Survey of densities across crystals of space group R-3m

The densities tabulated here were calculated for 9 crystals of space group R-3m. The calculations used PBE and were run in VASP. The mean atomic mass listed here requires no calculation beyond averaging the atomic masses in the formula. As a rule, volumes obtained with PBE are slightly above measured values, leaving densities slightly below them.

```
crystal  mean atomic mass (u)  density (g/cm³)
Nb2Te                  104.47             8.34
Mo2As                   88.94             9.21
ReB6                    35.87             6.71
LaScAs2                 83.43             5.55
Na3Te2                  64.83             3.44
Bi2Te3                 160.15             7.26
CsSc                    88.93             3.65
Li3H2                    4.57             0.75
Si3B2C2                 18.56             3.12
```

The highest density in the table belongs to Mo2As (9.21 g/cm³). The lowest density belongs to Li3H2 (0.75 g/cm³). There is a general tendency for the mean atomic mass to be higher where the density is higher, although the pattern is not strict. An exception is Mo2As compared with Bi2Te3: although the density of Mo2As is higher (9.21 g/cm³ against 7.26 g/cm³), its mean atomic mass is lower (88.94 u against 160.15 u). The less dense crystal is Bi2Te3, even though its atoms are heavier than those of Mo2As. This is because they take up more space (36.6 Å³ per atom, compared with 16.0 Å³). ReB6 and CsSc also run against the tendency, in that the higher density belongs to ReB6 (6.71 g/cm³, against 3.65 g/cm³ for CsSc), while the mean atomic mass of ReB6, 35.87 u, is lower than the 88.93 u found for CsSc. Although its atoms are heavier, CsSc is the less dense of the two because they take up more room, 40.5 Å³ per atom against 8.9 Å³ for ReB6.